Calculated lattice parameter a, band gap and maximum zone-centre phonon frequency without LO shift of crystals of space group P31c

For 7 crystals of space group P31c we calculated the lattice parameter a, band gap and maximum zone-centre phonon frequency without LO shift with r2SCAN, using the unnamed plane-wave code, and collected the results in the table below.

```
crystal,a (Å),band gap (eV),"max. phonon at Γ, no LO shift (cm⁻¹)"
Sn3N4,9.11,0.695,772.6
Ge3P4,9.94,0.629,402.4
Ge3As4,10.38,0.305,273.8
Si3As4,10.11,0.624,433.4
Ge3Sb4,11.27,0.000,215.5
Ge3N4,8.21,2.773,899.9
Si3N4,7.75,5.339,1037.1
```

Without a single exception, a crystal that ranks higher than another in band gap ranks lower in lattice parameter a. The band gap ranges from 0.000 eV for Ge3Sb4 to 5.339 eV for Si3N4.